## Crystals that contain strontium: volume per atom, minimum direct gap and elastic constant C44

The table lists volume per atom, minimum direct gap and elastic constant C44 for 6 crystals that contain strontium, calculated with r2SCAN+D3(BJ) in the unnamed plane-wave code.

\begin{tabular}{lrrrr}
\hline
crystal & structure & volume per atom (Å³) & minimum direct gap (eV) & C44 (GPa) \\
\hline
SrCa2F6 & I4/mmm & 14.2 & 7.94 & 33.8 \\
Sr3LiSbO6 & R-3c & 13.9 & 4.49 & 46.2 \\
Sr3LiTaO6 & R-3c & 13.9 & 4.36 & 46.6 \\
Sr3LiNbO6 & R-3c & 13.9 & 3.86 & 44.8 \\
SrZrTeO2 & P4/mmm & 21.1 & 2.32 & 21.4 \\
Sr6GaN5 & P6\_3/mcm & 20.6 & 0.50 & 20.9 \\
\hline
\end{tabular}

As a rule, the elastic constant C44 is lower in crystals whose volume per atom is larger. An exception: SrZrTeO2 has a larger volume per atom than Sr6GaN5 (21.1 Å³, 20.6 Å³), while its elastic constant C44 of 21.4 GPa is higher than the 20.9 GPa of Sr6GaN5. The highest elastic constant C44 in the table belongs to Sr3LiTaO6 (46.6 GPa), the lowest to Sr6GaN5 (20.9 GPa). Averaged over the 3 crystals that contain lithium, elastic constant C44 is 45.9 GPa. Over the remaining crystals it is 25.4 GPa.